**Distance to the site's neighbours and change in volume per atom for a set of point defects in crystals that contain phosphorus**

This table contains 13 point defects in crystals that contain phosphorus and their distance to the site's neighbours and change in volume per atom, each calculated with PBE in GPAW 26.7.0.

| crystal | crystal structure | defect | mean distance to neighbours (Å) | change in volume (%) |
|---|---|---|---|---|
| BP | wurtzite | Si-doped, cell of 36 atoms | 2.0226 | 0.3 |
| Ga3AsP2 | P3m1 | Fe-doped, cell of 24 atoms | 2.2660 | -1.7 |
| Au2P3 | C2/m | Cu-doped, cell of 30 atoms | 2.2837 | -1.3 |
| Al4Ga2As5P | P3m1 | 6.25% Be | 2.3055 | -1.2 |
| NaLi2PS4 | I-4 | Te-doped, cell of 32 atoms | 2.4562 | 2.4 |
| Al4AsP3 | P-4m2 | 12.5% Ge, +1.5% biaxial strain in the (001) plane | 2.4979 | 0.4 |
| K8LiAlP4 | C2/m | 12.5% Ge | 2.5376 | 2.3 |
| AlCuGe2P4 | I-4 | Sn-doped, cell of 32 atoms | 2.5632 | 2.4 |
| AlInAsP | Pmm2 | 12.5% S, −1.5% biaxial strain in the (001) plane | 2.5655 | 0.8 |
| Ga2AsP | R3m | In-doped, cell of 32 atoms | 2.5892 | 1.4 |
| Ga3SbP2 | P3m1 | 16.7% Te | 2.7063 | 0.8 |
| In3AsP2 | P3m1 | 25% Se | 2.7574 | 5.2 |
| KMnP | P4/nmm | 25% Rb, −1.5% biaxial strain in the (001) plane | 3.3859 | 2.4 |

In most cases, a larger distance to the site's neighbours goes with a larger change in volume per atom. The tendency does not hold for Ga3SbP2 with 16.7% Te and Te-doped NaLi2PS4. The distance to the site's neighbours of Ga3SbP2 with 16.7% Te is larger, 2.7063 Å against 2.4562 Å, but its change in volume per atom, 0.8 %, is smaller than that of Te-doped NaLi2PS4, 2.4 %. Crystals that contain gallium, 4 in number, average a change in volume per atom of -0.2 %. The rest average 1.7 %. Ga3SbP2 with 16.7% Te and In3AsP2 with 25% Se have nearly the same distance to the site's neighbours (2.7063 Å and 2.7574 Å), but their change in volume per atom differs clearly: 0.8 % against 5.2 %. The change in volume per atom ranges from -1.7 % for Fe-doped Ga3AsP2 to 5.2 % for In3AsP2 with 25% Se.